For this table we took 16 point defects in crystals that contain oxygen and ran PBEsol calculations in the unnamed plane-wave code to get their outward shift of the neighbours and defect formation energy.

```
crystal,crystal structure,defect,mean outward shift of neighbours (Å),defect formation energy (eV)
KLi4NbO5,P-1,"Li-on-Nb antisite, cell of 44 atoms",0.02,12.4
GeSnO4,P2/c,"Sn vacancy, cell of 23 atoms",0.06,11.2
YTaSi2O8,I-4m2,"Si vacancy (site 1 of 2), cell of 35 atoms",-0.26,11.0
LuGaO3,Cm,"Lu vacancy (6-fold site), cell of 29 atoms",0.20,10.9
Sr3GeO5,P-43m,"Ge vacancy, cell of 35 atoms",0.40,10.2
Ba2CaWO6,I4/m,"Ca vacancy, cell of 39 atoms",0.04,9.4
TiO,C2/m,"O vacancy (site 3 of 3), cell of 29 atoms",-0.01,5.9
MgZn2O3,P6_3mc,"Zn vacancy (site 1 of 2), cell of 47 atoms",0.19,5.7
Mg2V2O7,C2/m,"O vacancy (4-fold site), cell of 32 atoms",0.23,4.5
BaRuO3,P6_3/mmc,"O vacancy (site 2 of 2), cell of 39 atoms",-0.07,4.1
La2O3,P-3m1,"La vacancy, cell of 29 atoms",0.33,4.0
SnSiO4,Cmmm,"O vacancy (4-fold site), cell of 23 atoms",-0.22,3.6
VMnO4,Cmmm,"Mn-on-V antisite, cell of 24 atoms",0.00,2.3
TaNbO5,Pm,"Nb-on-Ta antisite, cell of 28 atoms",0.00,0.7
Zn2Cd3O5,R-3m,"Cd-on-Zn antisite, cell of 30 atoms",0.12,0.6
NaLiNb2O6,R3,"Na-on-Li antisite, cell of 40 atoms",0.07,0.4
```

Knowing the outward shift of the neighbours of a crystal in this set told us little about its defect formation energy. Of all the crystals, the Li-on-Nb antisite in KLi4NbO5 had the highest defect formation energy, 12.4 eV, and the Na-on-Li antisite in NaLiNb2O6 had the lowest defect formation energy, 0.4 eV. The defects were neutral, and their energies were for atoms exchanged with the pure elements.